The following table gives maximum atomic spin moments for 13 crystals that contain cobalt. The values were obtained with PBE, as implemented in VASP 6.6.1. Structural relaxation was done separately, with PBEsol, before these calculations. Mean atomic masses are obtained from the chemical formula, not from the calculations.

```
crystal        structure  mean atomic mass (u)  max. spin moment of an atom (μB)
Mn3FeCo4B4          Amm2                 41.64                              1.57
Fe15Co             Pm-3m                 56.04                              2.25
Fe4Co3Ni            Cmmm                 57.36                              2.68
Fe2Co3Ni            Pmm2                 57.86                              2.53
MnCo3             P4/mmm                 57.93                              2.96
MgGa6Co6          P6/mmm                 61.25                              0.55
Fe2Co6Ni6PdPt      I-42m                 69.93                              2.61
CoNiRu              P3m1                 72.90                              1.51
Fe3CoNi4Pd4         Pmm2                 73.91                              3.08
FeCo3Ni3Pt         P-4m2                 75.48                              2.64
CoRu                P3m1                 80.00                              1.41
Fe2Co3Pt            Pmm2                 80.59                              2.64
CoIr                R-3m                125.58                              1.49
```

The maximum atomic spin moment does not follow the mean atomic mass in any clear way here. For CoNiRu and Fe3CoNi4Pd4, the mean atomic mass is 72.90 u and 73.91 u, nearly the same, whereas the maximum atomic spin moment is 1.51 μB and 3.08 μB.